For 6 crystals of space group P6_3/mmc that contain tellurium, the table gives the density and mean nearest-neighbour distance, as calculated with PBE in Quantum ESPRESSO. The mean atomic mass follows directly from the formula and was not calculated.

| crystal | mean atomic mass (u) | density (g/cm³) | mean nearest-neighbour distance (Å) |
|---|---|---|---|
| PbTe | 167.4 | 6.360 | 3.19 |
| BaTiTe3 | 113.6 | 5.832 | 2.99 |
| BaZrTe3 | 122.3 | 5.809 | 3.11 |
| AsTe | 101.3 | 5.227 | 2.89 |
| Cs2Te | 131.1 | 4.311 | 3.89 |
| NaLiTe2 | 71.3 | 3.963 | 2.99 |

The mean nearest-neighbour distance is largest for Cs2Te (3.89 Å) and smallest for AsTe (2.89 Å). In most cases, the crystal with the larger mean nearest-neighbour distance also has the higher mean atomic mass. This does not hold for Cs2Te and PbTe. The mean nearest-neighbour distance of Cs2Te, 3.89 Å, exceeds the 3.19 Å of PbTe, but the mean atomic mass of Cs2Te is lower: 131.1 u against 167.4 u.